# Mean nearest-neighbour distance and density of crystals that contain carbon

Here are 7 crystals that contain carbon. Their mean nearest-neighbour distance and density were calculated with PET-MAD-S 1.6 in UPET. Only the mean atomic mass is not a calculated value. It follows from the formula.

```
crystal            mean atomic mass (u)  mean nearest-neighbour distance (Å)  density (g/cm³)
Zr4HgGeC2 (P-6m2)                 82.77                               2.4806              7.9
SiSn2C (P3m1)                     69.38                               2.3057              5.4
VWCN (Pmm2)                       65.20                               2.1344             11.3
Ge5C (I-4m2)                      62.53                               2.2610              5.5
TaNb4C3N2 (Amm2)                  61.66                               2.2428              9.0
TaNbVC3 (P3m1)                    60.14                               2.1649              9.5
TiNb4C2N3 (R-3m)                  48.55                               2.1850              7.4
```

A higher density usually goes with a smaller mean nearest-neighbour distance. One exception is Zr4HgGeC2. Its density is higher than that of Ge5C (7.9 g/cm³ vs 5.5 g/cm³), but its mean nearest-neighbour distance is larger (2.4806 Å vs 2.2610 Å). Zr4HgGeC2 has the largest mean nearest-neighbour distance (2.4806 Å), VWCN the smallest (2.1344 Å).